Below are 15 crystals of space group I-4m2. For each, the bulk modulus and maximum zone-centre phonon frequency without LO shift are given. The values come from PET-OMat-S calculations in UPET 0.3.1.

```
crystal	bulk modulus (GPa)	max. phonon at Γ, no LO shift (cm⁻¹)
TiSiO4	203.4	774
NbSi2C3	191.0	765
Ti4CS	122.9	663
CoPtB2	280.1	627
TiNiRuSi2	175.0	530
CaMnCoP2	74.1	417
AlIn2AsP2	62.0	386
CeFeIrP2	98.6	358
NiPtSi	182.9	356
Ga2TlP3	61.8	336
MgZn2Se2S	55.3	330
CeFeCoGe2	113.0	301
Mn3SeS2	51.4	278
Mg2HgTe2Se	36.9	271
NiPtGe	157.9	242
```

- There is a positive tendency. Where the maximum zone-centre phonon frequency without LO shift is higher, the bulk modulus is mostly higher too.
- An exception: AlIn2AsP2 has a higher maximum zone-centre phonon frequency without LO shift than NiPtGe (386 cm⁻¹ against 242 cm⁻¹). Its bulk modulus is lower all the same (62.0 GPa against 157.9 GPa).
- The highest bulk modulus belongs to CoPtB2, at 280.1 GPa. The lowest bulk modulus belongs to Mg2HgTe2Se, at 36.9 GPa.